### Volume per atom and elastic constant C12 across crystals of space group R-3m

Here are 14 crystals of space group R-3m. We calculated their volume per atom and elastic constant C12 with PET-OMAD-S, using UPET.

```
crystal    volume per atom (Å³)  C12 (GPa)
CsYSe2                     31.1      18.67
Sb                         29.8      25.00
Y6ScGaN8                   13.3     123.67
SrAs2C                     33.3      24.74
ZrZnH6                      6.6      59.98
SiSn3S8                    21.6      23.29
MgCN2                      10.8      47.14
In4BSb4As                  23.9      56.09
Sn2NCl                     19.8      33.41
Mg3In2                     23.0      34.11
Zr3Hf2N5                   11.6     139.43
RuWN2                       9.7     363.60
RbKH2                      24.2       5.13
YScIn2N4                   12.6     116.56
```

The volume per atom runs from 6.6 Å³ for ZrZnH6 up to 33.3 Å³ for SrAs2C. Now compare the volume per atom with the elastic constant C12. A larger volume per atom mostly comes with a lower elastic constant C12. The trend isn't perfect. Compare Y6ScGaN8 with MgCN2. Volume per atom: 13.3 Å³ and 10.8 Å³. Elastic constant C12: 123.67 GPa and 47.14 GPa. So Y6ScGaN8 has the larger volume per atom, but its elastic constant C12 is higher. Same thing with SrAs2C and RbKH2. Look at volume per atom first. SrAs2C is at 33.3 Å³ and RbKH2 is at 24.2 Å³, so SrAs2C has the larger volume per atom. Now elastic constant C12. SrAs2C is at 24.74 GPa and RbKH2 is at 5.13 GPa. So the elastic constant C12 of SrAs2C is higher. Now group them. Crystals that contain nitrogen: 6 of them, mean volume per atom 13.0 Å³. All the others: mean volume per atom 24.2 Å³.